The formation energy, density and volume per atom of 15 crystals that contain tin are given below. These values come from calculations with PBEsol in VASP 6.6.1. The mean atomic masses require no calculation. They are taken from the formulas.

```
crystal	formation energy (eV/atom)	mean atomic mass (u)	density (g/cm³)	volume per atom (Å³)
Cs2BaSnBr2Cl4 (I4/mmm)	-1.823	82.3	3.477	39.3
AlSn (P6_3/mmc)	0.309	72.8	4.284	28.2
SiGeSn (Imma)	0.110	73.1	4.779	25.4
SnTeO5 (Amm2)	-1.078	46.6	5.468	14.2
Ge3Sn3N8 (P-6)	0.031	49.0	5.733	14.2
ZrMn2SnO6 (R3)	-2.092	41.6	5.853	11.8
WSnS4 (P-4m2)	-0.532	71.8	5.935	20.1
MoSn3O8 (Immm)	-1.762	48.3	6.643	12.1
Ta3SnS6 (P6_3/mcm)	-1.101	85.4	6.883	20.6
SnPbH2O (Pmmn)	-0.273	68.8	7.297	15.7
SnPb3Te2Se2 (Pmmm)	-0.393	144.2	7.838	30.5
In2AgSn2 (Fmm2)	0.047	115.0	7.956	24.0
AgAu3Sn4 (Pmma)	-0.159	146.7	10.823	22.5
AgAu5Sn6 (P-3m1)	-0.187	150.4	11.109	22.5
Ag6Au5Sn3 (P3m1)	0.070	142.0	12.693	18.6
```

Compare any two crystals in the table. In most cases, the one with the larger volume per atom also has the higher mean atomic mass. An example against the trend is Cs2BaSnBr2Cl4 compared with AgAu5Sn6. With 39.3 Å³ against 22.5 Å³, Cs2BaSnBr2Cl4 has the larger volume per atom. Its mean atomic mass, however, is lower: 82.3 u against 150.4 u. The largest volume per atom in the table belongs to Cs2BaSnBr2Cl4, at 39.3 Å³. The smallest belongs to ZrMn2SnO6, at 11.8 Å³.

These results do not show which crystals can actually be made. Some of the crystals are known only from calculations.